### Films with (010) faces, with band gap, electron affinity and ionisation energy

We calculated the band gap, electron affinity and ionisation energy of 18 films with (010) faces with PBEsol, using GPAW. The table collects the results.

| crystal | crystal structure | film | band gap (eV) | electron affinity (eV) | ionisation energy (eV) |
|---|---|---|---|---|---|
| Y4InN5(010) | Immm | 9.7 Å | 0.75 | 2.812 | 3.6 |
| BiSbTe4(010) | C2/m | 4.6 Å | 0.37 | 3.635 | 4.0 |
| ScAlN2(010) | Pmmn | 6.5 Å | 1.15 | 2.886 | 4.0 |
| NaHO(010) | P2_1/m | 6.7 Å | 2.70 | 1.427 | 4.1 |
| KTlO(010) | C2/m | 3.6 Å | 1.73 | 2.463 | 4.2 |
| SiGe2Sn(010) | Fmm2 | 14.8 Å, H-capped | 0.27 | 4.059 | 4.3 |
| Ge2SnTe2Se(010) | Cm | 10.4 Å | 0.39 | 4.207 | 4.6 |
| Ti2N2O(010) | Cmc2_1 | 12.0 Å | 2.02 | 2.620 | 4.6 |
| Ga5Sb4As(010) | Cm | 8.5 Å | 0.64 | 4.001 | 4.6 |
| Ge3TeSeS(010) | Cm | 5.9 Å | 0.51 | 4.269 | 4.8 |
| Ba2LaNbO6(010) | C2/m | 9.1 Å | 2.11 | 2.904 | 5.0 |
| AlGaInAs3(010) | Cm | 8.2 Å | 1.05 | 4.061 | 5.1 |
| AlIn2N3(010) | Imm2 | 10.2 Å | 0.68 | 4.490 | 5.2 |
| Pb2O3(010) | Cmcm | 16.6 Å | 1.12 | 4.156 | 5.3 |
| Al2GaIn2As5(010) | Cm | 4.1 Å | 1.64 | 3.725 | 5.4 |
| In4AsP3(010) | Cm | 6.3 Å | 1.14 | 4.298 | 5.4 |
| AuBiO3(010) | Ama2 | 19.8 Å | 0.67 | 4.769 | 5.4 |
| MgZn3O4(010) | Cm | 6.5 Å | 1.80 | 4.141 | 5.9 |

The electron affinity ranges from 1.427 eV for NaHO(010) up to 4.769 eV for AuBiO3(010). Crystals with a higher ionisation energy mostly have a larger electron affinity too. Al2GaIn2As5(010) and Ge2SnTe2Se(010) go against this. Al2GaIn2As5(010) has the higher ionisation energy, 5.4 eV to 4.6 eV, while its electron affinity of 3.725 eV is smaller than the 4.207 eV of Ge2SnTe2Se(010). MgZn3O4(010) and AlIn2N3(010) also break the tendency. MgZn3O4(010) has the higher ionisation energy of the two, 5.9 eV against 5.2 eV, while its electron affinity of 4.141 eV is smaller than the 4.490 eV of AlIn2N3(010).